### Crystals of space group R-3m that contain phosphorus: mean nearest-neighbour distance and elastic constant C13

The values in the table are not measured but calculated: mean nearest-neighbour distance and elastic constant C13 for 7 crystals of space group R-3m that contain phosphorus, obtained with PET-OMAD-S in UPET 0.3.1.

```
crystal   mean nearest-neighbour distance (Å)  C13 (GPa)
P                                        2.30       23.8
Mg2PI                                    2.73       21.4
Al3P3N8                                  1.75       85.9
Ta2Nb3P5                                 2.48      143.2
Rb3Y2P3                                  2.96        8.8
SrP2C                                    2.01       24.7
K4BeP2                                   2.72        7.2
```

Of the crystals in the table, Ta2Nb3P5 has the highest elastic constant C13, 143.2 GPa, and K4BeP2 the lowest, 7.2 GPa. Here the elastic constant C13 and the mean nearest-neighbour distance tend to move in opposite directions. Not every pair follows this. Although Ta2Nb3P5 has a higher elastic constant C13 than SrP2C (143.2 GPa against 24.7 GPa), its mean nearest-neighbour distance is larger (2.48 Å against 2.01 Å).